### Results for sheets that contain sulfur: layer spacing, mean nearest-neighbour distance, minimum direct gap and energy above the bulk

We calculated the layer spacing, mean nearest-neighbour distance, minimum direct gap and energy above the bulk of 17 sheets that contain sulfur with r2SCAN+D3(BJ), using VASP 6.6.1. The values are collected below.

```
crystal          form  layer spacing (Å)  mean nearest-neighbour distance (Å)  minimum direct gap (eV)  energy above the bulk (J/m²)
W3TeSe2S3    2 layers               6.58                                2.474                      0.7                         0.537
W3MoS8       2 layers               6.22                                2.404                      1.8                         0.474
MoSeS        5 layers               6.35                                2.446                      1.0                         0.462
W3MoTeS7     2 layers               6.44                                2.425                      1.3                         0.462
WMo3Se7S     2 layers               6.50                                2.494                      1.5                         0.455
HfPt3Se5S3   2 layers               5.74                                2.460                      1.0                         0.402
WS3          3 layers               5.73                                2.190                      1.2                         0.376
ZrS2         3 layers               5.85                                2.564                      2.0                         0.353
ZrHfSe3S     3 layers               6.15                                2.608                      0.8                         0.349
HfPt2S6      2 layers               5.93                                2.415                      1.6                         0.335
GeSeS        2 layers               6.02                                2.465                      0.8                         0.332
TiSn2Se3S3   3 layers               6.05                                2.527                      0.6                         0.325
Hf2SnS6      2 layers               5.95                                2.521                      1.9                         0.319
GaIn5Se4S2   2 layers               8.35                                2.550                      1.6                         0.263
In2SeS       4 layers               8.23                                2.583                      1.3                         0.262
Ga3In3Se4S2  2 layers               8.26                                2.472                      1.7                         0.259
In4TeSe2S    2 layers               8.58                                2.629                      1.4                         0.245
```

- Knowing the minimum direct gap of a crystal in this table says little about its energy above the bulk.
- The minimum direct gap is largest for ZrS2 and smallest for TiSn2Se3S3, with values of 2.0 eV and 0.6 eV.
- Crystals that contain selenium (11 of them) average 1.1 eV in minimum direct gap, compared with 1.6 eV for the remaining entries.